For 11 crystals of space group R32, the band gaps were calculated with LDA. The calculations were done in GPAW. The table shows the results. These calculations start from structures that had already been relaxed with PBE. Unlike the other values, the mean atomic mass is not a result of the calculations. It is taken from the formula. Measured band gaps are usually larger than those from LDA.

| crystal | band gap (eV) | mean atomic mass (u) |
|---|---|---|
| KBe2BO3F2 | 5.69 | 17.10 |
| CsBe2BO3F2 | 5.67 | 27.53 |
| RbBe2BO3F2 | 5.59 | 22.26 |
| AlGaO3 | 3.60 | 28.94 |
| SrZrAl2O6 | 3.44 | 32.88 |
| Sr2SiCO6 | 3.14 | 31.13 |
| ZnSnO3 | 0.91 | 46.42 |
| LaIn2BO6 | 0.50 | 47.54 |
| Mn2FeTe3 | 0.00 | 91.42 |
| Zn5Sb | 0.00 | 74.78 |
| Zn5Ge | 0.00 | 66.59 |

In the series KBe2BO3F2 5.69 eV, RbBe2BO3F2 5.59 eV, CsBe2BO3F2 5.67 eV, one element is replaced by the next one down its group. The band gap rises at some steps and falls at others. The mean atomic mass and the band gap seem to move in opposite directions. There may be exceptions to this. One exception can be seen when CsBe2BO3F2 is compared with RbBe2BO3F2. CsBe2BO3F2 has the higher mean atomic mass, 27.53 u against 22.26 u. But its band gap is larger, 5.67 eV against 5.59 eV. Of the crystals in the table, 3 contain beryllium. Their mean band gap is 5.65 eV. The mean band gap of all others is 1.45 eV.